### Crystals that contain cadmium: formation energies

The following 11 crystals that contain cadmium were calculated with PBE in SIESTA 5.4.2, and the table reports their formation energies. Of the quantities listed, the mean atomic mass is the one determined by the formula and not by the calculations.

| crystal | structure | mean atomic mass (u) | formation energy (eV/atom) |
|---|---|---|---|
| CdBi2 | I4_122 | 176.79 | 0.105 |
| Cd3Cu | Cu3Au type | 100.19 | 0.074 |
| CdAg2Sn | P2_1/m | 111.72 | 0.004 |
| Cd2SeS | R-3m | 83.96 | -0.547 |
| Hf4CdSnC2 | P-6m2 | 121.14 | -0.721 |
| BaCd3Se4 | Pm-3m | 98.81 | -0.785 |
| SrCd3Se4 | Pm-3m | 92.59 | -0.882 |
| CdFe5O8 | F-43m | 37.12 | -1.252 |
| ZnCdSiGeO6 | R3 | 37.45 | -1.641 |
| CdSiO3 | Cm | 37.70 | -1.715 |
| CdHgW2O8 | P2 | 67.39 | -1.782 |

The formation energy is highest for CdBi2 and lowest for CdHgW2O8, with values of 0.105 eV/atom and -1.782 eV/atom respectively. A higher formation energy usually goes with a higher mean atomic mass in this table. The trend does not hold for CdFe5O8 and CdHgW2O8. Although the formation energy of CdFe5O8 is higher (-1.252 eV/atom compared with -1.782 eV/atom), its mean atomic mass of 37.12 u is lower than the 67.39 u of CdHgW2O8. A mean formation energy of -1.598 eV/atom is found for the 4 crystals that contain oxygen, against -0.393 eV/atom for all other entries.